Table of volume per atom and band gap for crystals of space group Cmmm

CP2K was used with PBE to calculate the volume per atom and band gap of the 6 crystals of space group Cmmm tabulated below.

```
crystal    volume per atom (Å³)  band gap (eV)
Al3Cu                      15.1           0.00
W3O8                       11.5           0.00
Sc4AlInN6                  11.4           0.46
Ti3GeO8                    10.5           1.40
LaTaO4                     15.0           2.37
Y3NbO7                     13.7           2.64
```

Al3Cu and LaTaO4 have nearly the same volume per atom (15.1 Å³ and 15.0 Å³) but clearly different values of band gap (0.00 eV and 2.37 eV). There is no discernible trend connecting volume per atom with band gap in this set.

Band gaps calculated with PBE are usually smaller than measured ones.